The band gaps of 8 crystals of space group P3m1 in this table come from GLLB-SC calculations in GPAW. Before these calculations, each structure was relaxed with r2SCAN. The atomic mass column is taken from the chemical formula alone.

| crystal | mean atomic mass (u) | band gap (eV) |
|---|---|---|
| MgZn3Se4 | 67 | 2.6 |
| MgZn3Te4 | 91 | 2.1 |
| AlGaSbAs | 73 | 1.0 |
| HgPbTe2 | 166 | 0.8 |
| MgZn3O4 | 36 | 3.0 |
| MgBeSe2 | 48 | 4.7 |
| Zn2PI | 72 | 1.7 |
| MgZn3S4 | 44 | 3.9 |

Where the band gap is larger, the mean atomic mass is usually lower. Compare MgBeSe2 and MgZn3O4: the band gap is larger for MgBeSe2 (4.7 eV, against 3.0 eV), but the mean atomic mass is higher (48 u, against 36 u).